The Poisson's ratio, elastic constant C44 and elastic constant C11 of crystals of space group R-3m, as calculated

The table below gives the Poisson's ratio, elastic constant C44 and elastic constant C11 of 16 crystals of space group R-3m, as calculated with SevenNet-0 in SevenNet 0.13.0.

| crystal | Poisson's ratio | C44 (GPa) | C11 (GPa) |
|---|---|---|---|
| Na5CuSb2 | 0.42 | 0 | 32.5 |
| AlAg | 0.42 | 22 | 101.1 |
| YGaN2 | 0.41 | 57 | 249.8 |
| TiNb2C | 0.40 | 19 | 263.2 |
| Nb2Co3Mo | 0.38 | 49 | 317.9 |
| Sr2Pt3O8 | 0.36 | 34 | 196.0 |
| CoNi3Pd4 | 0.35 | 45 | 240.2 |
| TaCrC2 | 0.34 | 113 | 404.2 |
| WB3 | 0.32 | 112 | 493.6 |
| LiSbSe2 | 0.31 | 17 | 67.4 |
| NaScF4 | 0.30 | 33 | 114.1 |
| Sc3GaN4 | 0.29 | 102 | 353.4 |
| Zr4HfP3C2 | 0.27 | 116 | 256.8 |
| Na2Sn2O3 | 0.27 | 7 | 74.2 |
| GaIn3H12 | 0.21 | 13 | 40.8 |
| Al3GaH12 | 0.19 | 17 | 56.8 |

No clear relation between the elastic constant C11 and the Poisson's ratio can be seen in this table. The mean Poisson's ratio is 0.27 among the 4 crystals that contain gallium and 0.34 among the others.